This entry collects transverse speed of sound and volume per atom of 19 crystals of space group R3m, each obtained with PET-OMat-S in UPET.

| crystal | transverse speed of sound (km/s) | volume per atom (Å³) |
|---|---|---|
| AgAuI2 | 1.0 | 35.49 |
| ZnHgTeS | 1.7 | 28.04 |
| Cd5TeSeS3 | 1.8 | 28.76 |
| MgZn4Te5 | 1.9 | 30.53 |
| AlIn4Sb5 | 1.9 | 35.22 |
| LaCe2Ir9 | 1.9 | 18.32 |
| TaMoN | 2.4 | 12.80 |
| Cu4SeC4S3N4 | 2.4 | 18.14 |
| SiGe3Sn3C | 2.4 | 23.90 |
| Mg5Se2S3 | 2.6 | 24.58 |
| AlGa3InAs5 | 2.7 | 24.90 |
| Al4Sb3As | 2.7 | 28.51 |
| Ga4InP5 | 3.2 | 21.95 |
| HfWCN | 3.3 | 11.21 |
| Al5Sb2P3 | 3.3 | 24.30 |
| ZrVWC2 | 3.5 | 12.29 |
| ZnBe3SeS3 | 3.9 | 16.59 |
| Al4PN3 | 5.1 | 12.62 |
| ScAl2GaN4 | 5.3 | 9.54 |

The transverse speed of sound tends to run against the volume per atom: a larger volume per atom usually comes with a lower transverse speed of sound. Compare Al4Sb3As with LaCe2Ir9: the volume per atom is 28.51 Å³ against 18.32 Å³, while the transverse speed of sound is 2.7 km/s against 1.9 km/s, so the transverse speed of sound of Al4Sb3As is higher despite its larger volume per atom. Averaged over the 3 crystals that contain phosphorus, the transverse speed of sound is 3.9 km/s, compared with 2.6 km/s for the rest. TaMoN and Al4PN3 have nearly the same volume per atom (12.80 Å³ and 12.62 Å³) but clearly different transverse speeds of sound (2.4 km/s and 5.1 km/s). The transverse speed of sound of ScAl2GaN4, 5.3 km/s, is the highest transverse speed of sound listed, while that of AgAuI2, 1.0 km/s, is the lowest transverse speed of sound.